Crystals that contain molybdenum and their mean nearest-neighbour distance, Young's modulus and elastic constant C11

SevenNet was used with SevenNet-0 for all entries. The table holds mean nearest-neighbour distance, Young's modulus and elastic constant C11. It covers 15 crystals that contain molybdenum.

| crystal | mean nearest-neighbour distance (Å) | Young's modulus (GPa) | C11 (GPa) |
|---|---|---|---|
| WMo6 (R-3) | 2.733 | 33.6 | 280 |
| FeMo7 (Im-3m) | 2.718 | 49.5 | 309 |
| Nb2Mo3 (I4/mmm) | 2.763 | 103.1 | 283 |
| TaPt6Mo (P-6m2) | 2.780 | 129.0 | 295 |
| TaNb2Co8Mo (P3m1) | 2.485 | 141.0 | 304 |
| Ni2RhMo (P3m1) | 2.569 | 144.5 | 352 |
| TaMnMoP3 (R3) | 2.391 | 147.9 | 181 |
| NbNi6Mo (P-6m2) | 2.532 | 155.3 | 297 |
| W3MoSi7Ge (I4mm) | 2.618 | 158.2 | 258 |
| NbCo4Mo (F-43m) | 2.496 | 159.6 | 281 |
| Co2Mo (cubic Laves) | 2.486 | 177.0 | 330 |
| Co6WMo (P-6m2) | 2.495 | 201.9 | 385 |
| TiMoB2 (I4_1md) | 2.096 | 268.3 | 367 |
| WMoO6 (P4/mmm) | 1.925 | 281.6 | 560 |
| VMo7N8 (P3m1) | 2.109 | 343.4 | 485 |

Among these crystals, VMo7N8 has the highest Young's modulus. WMo6 has the lowest one. The Young's modulus tends to go against the mean nearest-neighbour distance. Crystals whose mean nearest-neighbour distance is larger mostly have a Young's modulus that is lower. An exception is W3MoSi7Ge compared with TaNb2Co8Mo. Its mean nearest-neighbour distance is larger: 2.618 Å versus 2.485 Å. Its Young's modulus is higher: 158.2 GPa versus 141.0 GPa.